This table collects calculated minimum direct gaps for 7 crystals that contain bromine, obtained with PBE0 as implemented in VASP. With PBEsol, the crystal structures had been relaxed prior to the calculations reported here. The column of mean atomic mass derives from the chemical formula rather than from the calculations.

```
crystal	structure	mean atomic mass (u)	minimum direct gap (eV)
Cs2InAgBr6	Fm-3m	96.79	1.88
CsPbBr3	Pnma	115.96	4.53
CsBr	rock salt	106.41	6.33
CaBr2	Pnnm	66.63	6.74
LiBr	zinc blende	43.42	6.94
LiBr	rock salt	43.42	7.10
Li5BrCl4	R-3m	25.64	7.24
```

- In general, a larger minimum direct gap goes with a lower mean atomic mass in this table, though not in every case.
- For CsPbBr3 and Cs2InAgBr6, the tendency is reversed. Although CsPbBr3 has the larger minimum direct gap (4.53 eV against 1.88 eV), its mean atomic mass of 115.96 u is higher than that of Cs2InAgBr6, 96.79 u.
- The minimum direct gap ranges from 1.88 eV for Cs2InAgBr6 to 7.24 eV for Li5BrCl4.